# Calculated volume per atom, Poisson's ratio and Debye temperature for crystals that contain phosphorus

Calculated volume per atom, Poisson's ratio and Debye temperature of 13 crystals that contain phosphorus. Method PBEsol, program VASP. Not all crystals listed here are necessarily possible to make. Some exist only on paper, and calculations like these do not settle the question.

| crystal | structure | volume per atom (Å³) | Poisson's ratio | elastic Debye temperature (K) |
|---|---|---|---|---|
| Al4SbAsP2 | P-42m | 23.092 | 0.2744 | 398.65 |
| Ca6As2PI3 | C2/m | 29.475 | 0.2418 | 256.60 |
| LiLaCdP2 | Pmmm | 19.152 | 0.2646 | 329.27 |
| Al2In2SbP3 | Pm | 24.858 | 0.2904 | 312.25 |
| CaMg2P2 | P-3m1 | 21.151 | 0.2091 | 510.26 |
| AlB2SbP2 | I-4m2 | 16.481 | 0.2188 | 572.91 |
| BPS2O2 | C2 | 14.921 | 0.1643 | 545.43 |
| Ba3SrLi4P4 | C2/m | 23.902 | 0.2045 | 334.36 |
| Al4Sb3P | Amm2 | 26.899 | 0.2734 | 315.22 |
| In2CdSnP4 | I-42m | 25.248 | 0.2949 | 288.80 |
| Ga2In2AsP3 | Amm2 | 23.281 | 0.2712 | 328.60 |
| TaNbP2 | Pc | 15.501 | 0.2566 | 490.77 |
| Ga2In2Sb3P | Amm2 | 29.163 | 0.2889 | 231.01 |

In2CdSnP4 tops the table in Poisson's ratio with 0.2949, and BPS2O2 comes last with 0.1643. Mostly, a crystal with a higher Debye temperature has a lower Poisson's ratio. Against the trend, Al4SbAsP2 has a higher Debye temperature than Ca6As2PI3, 398.65 K against 256.60 K, while its Poisson's ratio of 0.2744 is higher than the 0.2418 of Ca6As2PI3. Averaged over the 4 crystals that contain indium, Poisson's ratio is 0.2863. The remaining crystals average 0.2342.